Using VASP 6.6.1, the c-axis thermal expansion coefficient at 300 K and lattice parameter c of the 13 crystals of space group R-3m that contain sulfur collected in this table were computed with PBEsol.

```
crystal  c-axis thermal expansion coefficient at 300 K (×10⁻⁶/K)  c (Å)
InTlS2                                                     35.25  21.97
LiYS2                                                      29.47  18.21
LuTlS2                                                     26.86  22.17
NaBiS2                                                     25.99  20.16
YTlS2                                                      25.86  22.11
NaInS2                                                     24.77  19.89
NaScS2                                                     22.57  19.65
KBiS2                                                      20.57  22.03
KLuS2                                                      20.09  21.74
RbYS2                                                      19.29  22.68
CsYS2                                                      16.45  23.79
CsLuS2                                                     15.53  23.74
CsBiS2                                                     14.62  23.91
```

In most cases, a larger lattice parameter c goes together with a smaller c-axis thermal expansion coefficient at 300 K. Compared with NaScS2, InTlS2 has a larger lattice parameter c (21.97 Å vs. 19.65 Å) and still a larger c-axis thermal expansion coefficient at 300 K (35.25 ×10⁻⁶/K vs. 22.57 ×10⁻⁶/K), contrary to the trend. Splitting the table into the 3 crystals that contain caesium and the rest gives mean values of c-axis thermal expansion coefficient at 300 K of 15.53 ×10⁻⁶/K and 25.07 ×10⁻⁶/K, respectively.